Table of longitudinal speed of sound, density and Debye temperature for crystals of space group C2/m that contain phosphorus

Calculations with PET-OMat-S in UPET gave the longitudinal speed of sound, density and Debye temperature of 14 crystals of space group C2/m that contain phosphorus shown in the table.

```
crystal,longitudinal speed of sound (km/s),density (g/cm³),elastic Debye temperature (K)
CaBe2AsP,6.6,3.21,503.6
TaNb4P5,5.7,7.08,347.1
RuOs3P8,6.6,8.53,523.0
TaNb2P3,5.5,7.83,347.3
YGaInP3,4.9,4.89,307.9
Na7Ag2P3,3.9,1.74,200.3
LiPSe2,3.1,3.77,218.1
NiSnP2O8,6.1,4.35,536.3
SrCaZn4P4,5.3,4.22,379.8
TaAsP,5.0,9.12,370.1
Ni3P2Cl2,5.1,4.84,341.8
TaNb3P4,5.7,7.33,366.3
Au2As2P,3.3,8.63,188.3
Al3In5P8,4.4,4.69,256.4
```

Across the listed crystals, density and longitudinal speed of sound vary without a clear connection. The highest density in the table is that of TaAsP (9.12 g/cm³), the lowest that of Na7Ag2P3 (1.74 g/cm³).